# Table of gap between filled and empty levels and maximum atomic spin moment for point defects in crystals that contain oxygen

Each of the 14 point defects in crystals that contain oxygen in the table has its gap between filled and empty levels and maximum atomic spin moment from a calculation with HSE06@PBE, run in GPAW. The crystal structures had been relaxed with PBEsol before these calculations.

```json
[
  {"crystal": "Na2CO3", "crystal structure": "C2/m", "defect": "12.5% B", "gap between filled and empty levels (eV)": 1.13, "max. spin moment of an atom (μB)": 0.176},
  {"crystal": "YNbO4", "crystal structure": "P2/c", "defect": "Y vacancy, cell of 23 atoms", "gap between filled and empty levels (eV)": 0.61, "max. spin moment of an atom (μB)": 0.322},
  {"crystal": "Cd3TeO6", "crystal structure": "P2_1/c", "defect": "8.33% N", "gap between filled and empty levels (eV)": 1.67, "max. spin moment of an atom (μB)": 0.275},
  {"crystal": "KAlSiO4", "crystal structure": "P6_3", "defect": "Al interstitial, cell of 43 atoms", "gap between filled and empty levels (eV)": 2.28, "max. spin moment of an atom (μB)": 0.261},
  {"crystal": "LaYTa2O8", "crystal structure": "C2", "defect": "Ta vacancy (site 2 of 2), cell of 23 atoms", "gap between filled and empty levels (eV)": 1.87, "max. spin moment of an atom (μB)": 0.266},
  {"crystal": "LaB2ClO4", "crystal structure": "P-1", "defect": "N-doped, cell of 32 atoms", "gap between filled and empty levels (eV)": 2.41, "max. spin moment of an atom (μB)": 0.285},
  {"crystal": "LaBiO3", "crystal structure": "R3c", "defect": "Pb-doped, cell of 30 atoms", "gap between filled and empty levels (eV)": 0.84, "max. spin moment of an atom (μB)": 0.184},
  {"crystal": "LiAlO2", "crystal structure": "R-3m", "defect": "Pb-doped, +1% biaxial strain in the (0001) plane, cell of 52 atoms", "gap between filled and empty levels (eV)": 1.23, "max. spin moment of an atom (μB)": 0.255},
  {"crystal": "K5NaSb2O8", "crystal structure": "P2", "defect": "12.5% N", "gap between filled and empty levels (eV)": 2.66, "max. spin moment of an atom (μB)": 0.296},
  {"crystal": "LaNbSi2O8", "crystal structure": "I-4m2", "defect": "Si vacancy (site 1 of 2), cell of 35 atoms", "gap between filled and empty levels (eV)": 1.70, "max. spin moment of an atom (μB)": 0.345},
  {"crystal": "Al4SnO8", "crystal structure": "C2/m", "defect": "N-doped, cell of 39 atoms", "gap between filled and empty levels (eV)": 1.97, "max. spin moment of an atom (μB)": 0.222},
  {"crystal": "Al3InO6", "crystal structure": "Cm", "defect": "5.56% N", "gap between filled and empty levels (eV)": 1.61, "max. spin moment of an atom (μB)": 0.219},
  {"crystal": "Al2O3", "crystal structure": "R-3c", "defect": "Pb-doped, cell of 40 atoms", "gap between filled and empty levels (eV)": 1.13, "max. spin moment of an atom (μB)": 0.253},
  {"crystal": "NaLiNb2O6", "crystal structure": "R3", "defect": "Hg-doped, cell of 40 atoms", "gap between filled and empty levels (eV)": 1.01, "max. spin moment of an atom (μB)": 0.355}
]
```

The maximum atomic spin moment ranges from 0.176 μB for Na2CO3 with 12.5% B to 0.355 μB for Hg-doped NaLiNb2O6. The gap between filled and empty levels does not follow the maximum atomic spin moment in any clear way within this set. Among the 3 crystals that contain niobium, the mean maximum atomic spin moment is 0.341 μB. The other crystals give a mean of 0.245 μB.